### Point defects in crystals that contain boron: density of states near the Fermi level and substitution energy

Logged here are 9 point defects in crystals that contain boron with their density of states near the Fermi level and substitution energy, computed at the PBEsol level using Quantum ESPRESSO.

```json
[
  {"crystal": "AlB2", "crystal structure": "P6/mmm", "defect": "Pb-doped, cell of 54 atoms", "DOS within 0.4 eV of the Fermi level (states/eV per atom)": 0.1, "substitution energy (eV)": 5.040},
  {"crystal": "VB2", "crystal structure": "P6/mmm", "defect": "P-doped, cell of 24 atoms", "DOS within 0.4 eV of the Fermi level (states/eV per atom)": 0.4, "substitution energy (eV)": 3.372},
  {"crystal": "Ni2B", "crystal structure": "I4/mcm", "defect": "C-doped, cell of 24 atoms", "DOS within 0.4 eV of the Fermi level (states/eV per atom)": 0.6, "substitution energy (eV)": 2.205},
  {"crystal": "MnCoB4", "crystal structure": "Pmm2", "defect": "Al-doped, cell of 24 atoms", "DOS within 0.4 eV of the Fermi level (states/eV per atom)": 0.4, "substitution energy (eV)": 1.915},
  {"crystal": "B2PN", "crystal structure": "P3m1", "defect": "S-doped, cell of 48 atoms", "DOS within 0.4 eV of the Fermi level (states/eV per atom)": 0.1, "substitution energy (eV)": 1.243},
  {"crystal": "YRu3B2", "crystal structure": "P6/mmm", "defect": "Ti-doped, cell of 36 atoms", "DOS within 0.4 eV of the Fermi level (states/eV per atom)": 0.6, "substitution energy (eV)": 0.767},
  {"crystal": "TiB2", "crystal structure": "P6/mmm", "defect": "Sc-doped, cell of 24 atoms", "DOS within 0.4 eV of the Fermi level (states/eV per atom)": 0.1, "substitution energy (eV)": 0.721},
  {"crystal": "TaB2", "crystal structure": "P6/mmm", "defect": "Nb-doped, cell of 24 atoms", "DOS within 0.4 eV of the Fermi level (states/eV per atom)": 0.3, "substitution energy (eV)": -0.276},
  {"crystal": "NbB2", "crystal structure": "P6/mmm", "defect": "Ti-doped, +1.2% biaxial strain in the (0001) plane, cell of 24 atoms", "DOS within 0.4 eV of the Fermi level (states/eV per atom)": 0.3, "substitution energy (eV)": -1.088}
]
```

As far as this table goes, knowing the density of states near the Fermi level of a crystal tells one little about its substitution energy. The highest substitution energy in the table belongs to Pb-doped AlB2 (5.040 eV), and the lowest to Ti-doped NbB2 (-1.088 eV).

The defects are neutral, and their energies are for atoms exchanged with the pure elements.